Below are 7 crystals of space group P-6m2. For each, the basal-plane Drude plasma energy and elastic constant C33 are given. The values come from PBEsol calculations in GPAW 26.7.0.

| crystal | basal-plane Drude plasma energy (eV) | C33 (GPa) |
|---|---|---|
| W2MoC3 | 3.75 | 954 |
| LaAlGa | 4.05 | 81 |
| VRuGe | 4.65 | 397 |
| TaW2C3 | 4.73 | 910 |
| NbRuGe | 4.80 | 393 |
| RuMoGe | 4.99 | 489 |
| TaRuGe | 5.05 | 422 |

Of all entries, W2MoC3 has the highest elastic constant C33: 954 GPa. At the other end is LaAlGa, with 81 GPa. Sorting by elastic constant C33 gives no clear order in the basal-plane Drude plasma energy. Series: VRuGe 397 GPa, NbRuGe 393 GPa, TaRuGe 422 GPa. One element is replaced by the next one down its group. The elastic constant C33 shows no steady trend.